### Calculated Debye temperature, Young's modulus and Poisson's ratio of crystals of three elements

For this report, the Debye temperature, Young's modulus and Poisson's ratio of 11 crystals of three elements were calculated with MACE-MPA-0 using MACE 0.3.16, and the results are collected in the following table.

| crystal | structure | elastic Debye temperature (K) | Young's modulus (GPa) | Poisson's ratio |
|---|---|---|---|---|
| Li6CdCl8 | Fm-3m | 329 | 45.15 | 0.264 |
| Al3Ru4Mo | I4/mmm | 531 | 329.20 | 0.282 |
| SiGe5N8 | I-4 | 629 | 244.60 | 0.282 |
| LiAsO3 | R-3c | 304 | 40.95 | 0.287 |
| K6BiAs | P4/mmm | 139 | 14.82 | 0.313 |
| ScInO3 | P6_3/mmc | 461 | 147.57 | 0.326 |
| V2HgS4 | spinel | 282 | 71.52 | 0.331 |
| Ni3Cu3Sn2 | Amm2 | 323 | 131.04 | 0.333 |
| AgAuRh2 | P2/m | 286 | 164.68 | 0.334 |
| Fe2CoNi | Pmmm | 366 | 135.62 | 0.346 |
| Y2Si3O9 | P6_3/mcm | 480 | 111.99 | 0.349 |

The Young's modulus ranges from 14.82 GPa for K6BiAs, which has the lowest Young's modulus, up to 329.20 GPa for Al3Ru4Mo, which has the highest Young's modulus. There is a tendency in the table for a higher Debye temperature to go together with a higher Young's modulus, even if not every crystal fits it. Y2Si3O9 does not follow this trend, however: its Debye temperature is higher than that of AgAuRh2 (480 K against 286 K), yet its Young's modulus, 111.99 GPa, is lower than the 164.68 GPa of AgAuRh2.